# Calculated c-axis Drude plasma energy, electron–phonon coupling constant and density of states near the Fermi level of crystals that contain indium

This table gives calculated values, not measured ones: the c-axis Drude plasma energy, electron–phonon coupling constant and density of states near the Fermi level of 13 crystals that contain indium, obtained with r2SCAN in the unnamed plane-wave code.

| crystal | structure | c-axis Drude plasma energy (eV) | electron–phonon coupling λ | DOS within 0.2 eV of the Fermi level (states/eV per atom) |
|---|---|---|---|---|
| In3Pt2 | P-3m1 | 4.2 | 0.22 | 0.206 |
| Hf2InC | R-3m | 2.2 | 0.19 | 0.223 |
| InAg5 | R32 | 7.6 | 0.22 | 0.250 |
| InCu5 | R32 | 8.6 | 0.25 | 0.283 |
| InAu5 | R32 | 7.7 | 0.48 | 0.283 |
| BaMgIn3 | I-4m2 | 2.9 | 0.40 | 0.310 |
| InAu2Sb | P-6m2 | 5.7 | 0.53 | 0.324 |
| InNiAuSn | P3m1 | 5.1 | 0.41 | 0.482 |
| InAuPdSn | P3m1 | 5.9 | 0.73 | 0.483 |
| SrMg2AlIn | I4mm | 5.0 | 0.39 | 0.515 |
| Ta3In | P4/mmm | 3.1 | 0.34 | 0.528 |
| In2Ni3Sn | P6/mmm | 7.1 | 0.20 | 0.538 |
| Y3Mg2In | P-3m1 | 2.7 | 0.28 | 0.814 |

The electron–phonon coupling constant ranges from 0.19 for Hf2InC to 0.73 for InAuPdSn. Across these crystals, knowing the electron–phonon coupling constant tells little about the density of states near the Fermi level. With only one element exchanged down its group, the electron–phonon coupling constant changes direction along the way: InCu5 0.25, InAg5 0.22, InAu5 0.48. These results do not establish that every crystal listed can be synthesised. Some are known only as calculated structures.